## Sheets that contain platinum: mean nearest-neighbour distance and minimum direct gap

Listed here are 9 sheets that contain platinum with their mean nearest-neighbour distance and minimum direct gap, all calculated with PW91 using SIESTA 5.4.2.

| crystal | mean nearest-neighbour distance (Å) | minimum direct gap (eV) |
|---|---|---|
| PtSnSe4 | 2.5876 | 1.437 |
| ZrPtSe4 | 2.5999 | 0.885 |
| PtS2 | 2.4158 | 1.887 |
| PtO2 | 2.0543 | 2.109 |
| PdPtSe2S2 | 2.3317 | 1.371 |
| HfPtSe4 | 2.5957 | 0.860 |
| PtSe2 | 2.5553 | 1.525 |
| ZrTiPtS6 | 2.4585 | 1.181 |
| PtTe2 | 2.7357 | 1.103 |

- The minimum direct gaps and mean nearest-neighbour distances broadly run in opposite directions: crystals with a larger minimum direct gap mostly show a smaller mean nearest-neighbour distance.
- Compare PtSnSe4 with ZrTiPtS6: the minimum direct gap is 1.437 eV for PtSnSe4 and 1.181 eV for ZrTiPtS6, so larger for PtSnSe4, whereas the mean nearest-neighbour distance of PtSnSe4, 2.5876 Å, is larger than that of ZrTiPtS6, 2.4585 Å.
- The values of minimum direct gap span the interval between HfPtSe4, with 0.860 eV, and PtO2, with 2.109 eV.